Computed elastic constant C11 and volume per atom across crystals that contain silicon

For 17 crystals that contain silicon, elastic constant C11 and volume per atom were computed with MACE at the MACE-MPA-0 level and are collected below.

| crystal | structure | C11 (GPa) | volume per atom (Å³) |
|---|---|---|---|
| Si4GeC5 | P3m1 | 432.4 | 10.9 |
| Ir4Si3Ge | R3 | 410.0 | 13.6 |
| TiSi5N8 | I-4 | 306.4 | 10.3 |
| MoSiC2 | R3m | 291.0 | 11.7 |
| CoNiPt2Si2 | R3m | 289.6 | 14.0 |
| CoNi3SiGe | P3m1 | 287.6 | 11.3 |
| Ru2MoSi6 | I4/mmm | 266.5 | 13.2 |
| Si6GeSn2C7 | P3m1 | 262.7 | 13.1 |
| La2ZnSiO6 | R-3 | 260.1 | 11.6 |
| ZrTaSi2 | P4/mmm | 230.5 | 17.9 |
| Ni4PtSi5 | P4/mmm | 211.8 | 11.8 |
| VNiSi4 | R-3m | 176.9 | 14.1 |
| Si3Ge | P3m1 | 149.7 | 21.2 |
| TiWSi2 | P-6m2 | 142.8 | 14.6 |
| SiGe11 | P3m1 | 139.8 | 23.1 |
| Si3Sn | P-4m2 | 119.9 | 24.0 |
| Si3Pb | P-4m2 | 86.6 | 25.1 |

Where the volume per atom is larger, the elastic constant C11 is usually lower. An exception is Ir4Si3Ge, whose volume per atom of 13.6 Å³ exceeds that of La2ZnSiO6 (11.6 Å³), yet whose elastic constant C11 (410.0 GPa) is higher than that of La2ZnSiO6 (260.1 GPa).